Computed shear modulus and transverse speed of sound for a set of crystals of space group P4/mmm that contain mercury

For 20 crystals of space group P4/mmm that contain mercury, the shear modulus and transverse speed of sound were calculated with PET-OMat-S using UPET. The results are given in the table below.

| crystal | shear modulus (GPa) | transverse speed of sound (km/s) |
|---|---|---|
| NaHgCl2 | 5 | 1.019 |
| CsHg4As3 | 7 | 0.933 |
| NaSrInHg | 7 | 1.115 |
| Mn2HgPb | 8 | 0.860 |
| Cs2HgPbBr6 | 8 | 1.303 |
| CaHgSn2 | 15 | 1.410 |
| HgPbTe2 | 15 | 1.350 |
| Hg4TeSe2S | 18 | 1.387 |
| HgSnTeS | 19 | 1.612 |
| Hg2Pd | 20 | 1.288 |
| Ba2MnHgO4 | 21 | 1.813 |
| ZnHgSeS | 27 | 1.899 |
| NiHg2 | 30 | 1.542 |
| MgHgS2 | 32 | 2.299 |
| HgPd | 32 | 1.502 |
| GaHgRe2 | 34 | 1.442 |
| Ni2HgSi | 39 | 1.917 |
| Mn2HgSi | 40 | 2.002 |
| HgRu2Si | 67 | 2.378 |
| Al3Ni12Hg | 71 | 2.857 |

Of the crystals in the table, Al3Ni12Hg had the highest shear modulus (71 GPa) and NaHgCl2 the lowest shear modulus (5 GPa). In most cases, a higher transverse speed of sound was accompanied by a higher shear modulus.

For Ba2MnHgO4 and GaHgRe2, the relation was reversed: Ba2MnHgO4 had the higher transverse speed of sound (1.813 km/s, compared with 1.442 km/s), yet its shear modulus (21 GPa) was lower than that of GaHgRe2 (34 GPa). CaHgSn2 and Hg2Pd were also an exception: CaHgSn2 had the higher transverse speed of sound (1.410 km/s against 1.288 km/s), yet its shear modulus was lower than that of Hg2Pd (15 GPa against 20 GPa). For the 3 crystals that contain silicon, the shear modulus averaged 49 GPa. The other crystals averaged 22 GPa.